# A look at formation energy, density, lattice parameter a and lattice parameter b in crystals of space group P2/m that contain selenium

None of the numbers below were measured. The formation energy, density, lattice parameter a and lattice parameter b of these 9 crystals of space group P2/m that contain selenium were calculated with rVV10 in VASP.

| crystal | formation energy (eV/atom) | density (g/cm³) | a (Å) | b (Å) |
|---|---|---|---|---|
| Ge2Sn4Te3Se3 | -0.292 | 5.8 | 7.57 | 4.3749 |
| Pt3SnSe4S4 | -0.382 | 7.3 | 6.48 | 3.7436 |
| NbPt3Se4S4 | -0.454 | 7.3 | 6.32 | 3.6611 |
| ZrPt3Se4S4 | -0.597 | 7.1 | 6.26 | 3.7125 |
| TiSnSe4 | -0.635 | 5.3 | 5.98 | 3.7376 |
| NbPtSe4 | -0.440 | 7.1 | 5.88 | 3.7158 |
| TiPtSe4 | -0.640 | 6.8 | 5.86 | 3.7203 |
| PtWSe4 | -0.169 | 8.5 | 5.66 | 3.6215 |
| PtMoSe4 | -0.234 | 7.5 | 5.59 | 3.6165 |

There is a clear tendency here for a higher formation energy to come with a higher density. Compare Ge2Sn4Te3Se3 with NbPt3Se4S4. Ge2Sn4Te3Se3 has a higher formation energy, -0.292 eV/atom against -0.454 eV/atom, and still its density, at 5.8 g/cm³, is lower than that of NbPt3Se4S4, at 7.3 g/cm³.